## Calculated degree of spin polarisation near the Fermi level and mean nearest-neighbour distance of crystals of two elements

The table lists the degree of spin polarisation near the Fermi level and mean nearest-neighbour distance of 9 crystals of two elements, calculated with PBEsol in VASP 6.6.1.

| crystal | degree of spin polarisation (%) | mean nearest-neighbour distance (Å) |
|---|---|---|
| Fe7Ni (Pmmm) | 11.55 | 2.4174 |
| Fe4Ru (Fmmm) | 14.23 | 2.4163 |
| Co2N3 (P-3m1) | 19.10 | 1.6547 |
| Ag2Mo (Immm) | 24.36 | 2.6653 |
| CrPt5 (Cmmm) | 39.69 | 2.6968 |
| FeCo4 (C2/m) | 64.54 | 2.4325 |
| NiAg (P-3m1) | 66.61 | 2.5370 |
| CoAg (P2/m) | 72.61 | 2.5930 |
| HoAs (rock salt) | 97.25 | 2.8627 |

A higher degree of spin polarisation near the Fermi level tends to go with a larger mean nearest-neighbour distance. Exceptions exist. For Co2N3, the degree of spin polarisation near the Fermi level is 19.10 % and the mean nearest-neighbour distance 1.6547 Å, for Fe7Ni they are 11.55 % and 2.4174 Å, so the degree of spin polarisation near the Fermi level of Co2N3 is higher while its mean nearest-neighbour distance is smaller. At 2.8627 Å, the mean nearest-neighbour distance of HoAs is the largest in the table. At 1.6547 Å, that of Co2N3 is the smallest.